For each of 9 films with (10-10) faces that contain phosphorus, we calculated the electron affinity and ionisation energy with HSE06@PBE, using GPAW. All calculations start from structures previously relaxed with PBE.

| crystal | crystal structure | film | electron affinity (eV) | ionisation energy (eV) |
|---|---|---|---|---|
| LiMgP(10-10) | P-62m | 5.7 Å | 3.33 | 4.37 |
| InP(10-10) | wurtzite | 3.6 Å | 3.41 | 5.74 |
| GaP(10-10) | wurtzite | 10.1 Å | 3.48 | 5.69 |
| AlP(10-10) | wurtzite | 13.5 Å | 3.63 | 6.15 |
| GaIn5P6(10-10) | P31m | 12.5 Å | 3.80 | 5.60 |
| Al3Ga3Sb3As2P(10-10) | P31m | 12.5 Å | 3.85 | 4.99 |
| BP(10-10) | wurtzite | 8.3 Å | 4.06 | 5.55 |
| In2AsP(10-10) | – | 8 Å, P at the surface | 4.16 | 5.64 |
| AlGa2In3As3P3(10-10) | P31m | 6.2 Å | 4.19 | 5.71 |

No clear relation between electron affinity and ionisation energy shows up in this table.